For each of 9 crystals of space group P-43m, the table gives volume per atom and minimum direct gap. The values come from calculations with r2SCAN, carried out in VASP.

```
crystal   volume per atom (Å³)  minimum direct gap (eV)
GaAl3N4                 10.655                      4.0
Y4P2Te3                 37.116                      0.4
Zr3TiO8                 10.930                      3.9
Be4Se3S                 16.521                      3.1
Ga4SbAs3                24.223                      0.4
Mg4Se3S                 25.233                      3.4
TaCu3S4                 20.744                      2.5
Y4Sb2Se3                36.447                      0.2
AlB3As4                 15.997                      1.1
```

Of all entries, Y4P2Te3 has the largest volume per atom, 37.116 Å³, and GaAl3N4 the smallest volume per atom, 10.655 Å³. The table shows a tendency for the volume per atom to be smaller in crystals whose minimum direct gap is larger. The tendency does not hold in every case. Compare Mg4Se3S and AlB3As4: the former has the larger minimum direct gap (3.4 eV against 1.1 eV), but its volume per atom is larger (25.233 Å³ against 15.997 Å³).